The following table holds 7 crystals of space group I4/mcm that contain silicon. For each of them the density and lattice parameter a were calculated with PET-MAD-S 1.6, and the program used was UPET 0.3.1.

| crystal | density (g/cm³) | a (Å) |
|---|---|---|
| NbV4Si3 | 5.804 | 9.5229 |
| La5Si3 | 5.893 | 7.9753 |
| Zr2Si | 5.951 | 6.6603 |
| V4MoSi3 | 6.007 | 9.4166 |
| Mo5SiB2 | 8.707 | 6.0112 |
| Th2Si | 10.326 | 7.4140 |
| Ta5Si3 | 13.036 | 6.5196 |

If we compare two crystals, the one with the larger lattice parameter a will in most cases have the lower density. One exception: V4MoSi3 has a larger lattice parameter a than La5Si3 (9.4166 Å against 7.9753 Å), while its density is higher (6.007 g/cm³ against 5.893 g/cm³). The lattice parameter a is largest for NbV4Si3, at 9.5229 Å, and smallest for Mo5SiB2, at 6.0112 Å.